## Table of crystals that contain copper with minimum direct gap, mean nearest-neighbour distance and density

The table holds 9 crystals that contain copper. It lists their minimum direct gap, mean nearest-neighbour distance and density. GPAW was used to compute these with r2SCAN. Mean atomic mass is taken from the formula. It is not part of the computed results.

```json
[
  {"crystal": "LiCuCl2 (R-3m)", "minimum direct gap (eV)": 2.6, "mean atomic mass (u)": 35.3, "mean nearest-neighbour distance (Å)": 2.5527, "density (g/cm³)": 3.510},
  {"crystal": "KCuTe (P4/nmm)", "minimum direct gap (eV)": 1.0, "mean atomic mass (u)": 76.7, "mean nearest-neighbour distance (Å)": 2.9547, "density (g/cm³)": 4.702},
  {"crystal": "Rb2Cu2TeSe (P4mm)", "minimum direct gap (eV)": 0.8, "mean atomic mass (u)": 84.1, "mean nearest-neighbour distance (Å)": 2.9159, "density (g/cm³)": 5.140},
  {"crystal": "TiCdCu2Se4 (I-42m)", "minimum direct gap (eV)": 0.8, "mean atomic mass (u)": 75.4, "mean nearest-neighbour distance (Å)": 2.4484, "density (g/cm³)": 5.367},
  {"crystal": "CdCu2GeS4 (Pmn2_1)", "minimum direct gap (eV)": 0.8, "mean atomic mass (u)": 55.0, "mean nearest-neighbour distance (Å)": 2.2969, "density (g/cm³)": 4.597},
  {"crystal": "ZnCu2GeS4 (I-42m)", "minimum direct gap (eV)": 0.8, "mean atomic mass (u)": 49.2, "mean nearest-neighbour distance (Å)": 2.2765, "density (g/cm³)": 4.393},
  {"crystal": "CdCu2SiTe4 (I-42m)", "minimum direct gap (eV)": 0.7, "mean atomic mass (u)": 97.2, "mean nearest-neighbour distance (Å)": 2.5930, "density (g/cm³)": 5.785},
  {"crystal": "CuAgI2 (I4/mcm)", "minimum direct gap (eV)": 0.6, "mean atomic mass (u)": 106.3, "mean nearest-neighbour distance (Å)": 2.9759, "density (g/cm³)": 6.461},
  {"crystal": "InCuNF (P3m1)", "minimum direct gap (eV)": 0.3, "mean atomic mass (u)": 52.8, "mean nearest-neighbour distance (Å)": 2.0170, "density (g/cm³)": 5.805}
]
```

CuAgI2 has the highest density in the table, at 6.461 g/cm³. LiCuCl2 has the lowest, at 3.510 g/cm³. Crystals with a larger minimum direct gap mostly have a lower density. This is a tendency, not a strict rule. Compare KCuTe with ZnCu2GeS4. The minimum direct gap is larger for KCuTe, at 1.0 eV against 0.8 eV. The density of KCuTe, 4.702 g/cm³, is nevertheless higher than that of ZnCu2GeS4, 4.393 g/cm³.